### Lattice parameter a and density computed for crystals of space group Fmmm that contain tungsten

This file covers 10 crystals of space group Fmmm that contain tungsten. Their lattice parameter a and density are results of calculations with PBE in CP2K, not measured values.

| crystal | a (Å) | density (g/cm³) |
|---|---|---|
| VW2Si6 | 4.53 | 8.1 |
| Al3W2 | 3.33 | 9.6 |
| W2Si3 | 3.30 | 10.3 |
| WMo2 | 3.17 | 13.0 |
| Ti2W3 | 3.17 | 13.3 |
| TiW2 | 3.17 | 14.3 |
| NbW2 | 3.21 | 15.3 |
| W3Mo2 | 3.17 | 15.4 |
| TaW2 | 3.21 | 18.3 |
| ReW2 | 3.15 | 19.6 |

In general, a larger lattice parameter a is accompanied by a lower density, with some exceptions. The tendency does not hold for NbW2 and WMo2. Although the lattice parameter a of NbW2 is larger (3.21 Å compared with 3.17 Å), its density, 15.3 g/cm³, is higher than that of WMo2, 13.0 g/cm³. Although their lattice parameter a is almost equal, 3.17 Å for WMo2 and 3.15 Å for ReW2, the density differs markedly: 13.0 g/cm³ against 19.6 g/cm³. The lattice parameter a ranges from 3.15 Å for ReW2 to 4.53 Å for VW2Si6.